# Band gaps for a set of crystals that contain selenium

Below are band gaps for 13 crystals that contain selenium. These are calculated values, obtained with LAK in VASP. Before these calculations, all structures had been relaxed with PBE+D3(BJ). Mean atomic mass comes from the chemical formula, not from the calculations.

```
crystal        structure  band gap (eV)  mean atomic mass (u)
NbBiTe2Se2         P-6m2           0.00                119.17
TaBiSe4            P-6m2           0.00                117.64
BiAsTeSe2            R3m           0.33                113.89
ZrPt4Se10          P-3m1           0.00                110.75
Sb2TeSe2             R3m           0.33                105.81
HfSnSe4            P-3m1           0.80                102.18
Sc2BiSbTe2Se4         Cm           0.72                 99.17
WSeS               P-6m2           0.26                 98.29
In4TeSe2S             Pm           1.01                 97.11
TiReSe4            P-6m2           0.00                 91.66
WMo3Te2Se3S3          Pm           0.60                 88.33
Sn3Se5S               R3           1.01                 87.01
Sc2SeS2            P-3m1           1.39                 46.60
```

With 98.29 u and 97.11 u, the mean atomic masses of WSeS and In4TeSe2S nearly match. Their band gaps, 0.26 eV and 1.01 eV, do not. In most cases, the crystal with the higher mean atomic mass has the smaller band gap. An exception: BiAsTeSe2 has a higher mean atomic mass than TiReSe4 (113.89 u against 91.66 u), yet its band gap of 0.33 eV is larger than the 0.00 eV of TiReSe4.